**A comparison of density and volume per atom among crystals of space group Cmmm**

For 11 crystals of space group Cmmm, the density and volume per atom were calculated with PBE using VASP, and the results are collected in the following table. Unlike the other columns, the mean atomic mass does not come from the calculations. It is fixed by the formula of each crystal.

| crystal | density (g/cm³) | mean atomic mass (u) | volume per atom (Å³) |
|---|---|---|---|
| La2ZrO3 | 3.56 | 69.5 | 32.42 |
| Cd4Se | 6.54 | 105.7 | 26.84 |
| SiGe6 | 5.46 | 66.3 | 20.16 |
| TaCl2F | 6.04 | 67.7 | 18.62 |
| Ge5Sn | 6.35 | 80.3 | 20.99 |
| Si2P | 2.92 | 29.0 | 16.51 |
| Si3As2 | 3.40 | 46.8 | 22.83 |
| Zn2Si2N | 4.78 | 40.2 | 13.95 |
| ScS | 3.39 | 38.5 | 18.86 |
| Nd2BeCl | 4.25 | 83.2 | 32.53 |
| TiMoSe4 | 5.66 | 76.6 | 22.47 |

Sorting the crystals by mean atomic mass reveals a general tendency for the volume per atom to be larger where the mean atomic mass is higher. The trend does not hold for every pair. For TaCl2F the mean atomic mass is 67.7 u, higher than the 46.8 u of Si3As2, but the volume per atom of TaCl2F is 18.62 Å³, which is smaller than the 22.83 Å³ found for Si3As2. Ge5Sn and La2ZrO3 also go against the tendency. Although the mean atomic mass of Ge5Sn is higher (80.3 u compared with 69.5 u for La2ZrO3), its volume per atom of 20.99 Å³ is smaller than the 32.42 Å³ found for La2ZrO3. Of the crystals listed, Nd2BeCl has the largest volume per atom (32.53 Å³), while the smallest volume per atom belongs to Zn2Si2N (13.95 Å³).